**Films that contain bismuth: surface energy, mean nearest-neighbour distance and minimum direct gap**

The table below gives the surface energy, mean nearest-neighbour distance and minimum direct gap of 14 films that contain bismuth, calculated with PBE in VASP 6.6.1.

```
crystal	crystal structure	film	surface energy (J/m²)	mean nearest-neighbour distance (Å)	minimum direct gap (eV)
AgBiO2(110)	Pmc2_1	3.5 Å	0.12	2.11	2.2
NaBiO2(001)	C2/c	9.6 Å	0.33	2.19	1.9
BiSI(010)	Pnma	4.2 Å	0.13	2.77	1.9
Al2BiAs(11-20)	R3m	4.3 Å	0.35	2.51	1.7
TlBiS2(11-20)	R-3m	8.3 Å	0.23	2.72	1.7
BiSbTe2Se(010)	Cm	8.5 Å	0.23	2.77	1.2
InBBiAs(11-20)	R3m	4.1 Å	0.30	2.25	1.0
Bi3SbTe5Se(010)	Cm	8.6 Å	0.26	2.83	1.0
CdSnBiP(11-20)	R3m	4.5 Å	0.33	2.58	0.9
BiSb(11-20)	R3m	6.7 Å	0.40	2.88	0.6
Ga3BiAs2(100)	I-4m2	4.2 Å	0.34	2.49	0.6
CaMg2Bi2(0001)	P-3m1	7.6 Å	0.48	2.95	0.6
CuBiSeO(100)	P4/nmm	7.9 Å	0.35	2.29	0.5
LiBiO3(11-20)	R-3c	8.2 Å	1.01	1.98	0.2
```

At 2.2 eV, the minimum direct gap of AgBiO2(110) exceeds that of every other entry, and at 0.2 eV, the minimum direct gap of LiBiO3(11-20) is below all the rest. On balance, a larger minimum direct gap goes with a lower surface energy in this set. One departure from the trend involves NaBiO2(001) and BiSbTe2Se(010). The minimum direct gap is 1.9 eV for NaBiO2(001) and 1.2 eV for BiSbTe2Se(010), whereas the surface energy is 0.33 J/m² and 0.23 J/m² respectively, so the surface energy of NaBiO2(001) is higher despite its larger minimum direct gap.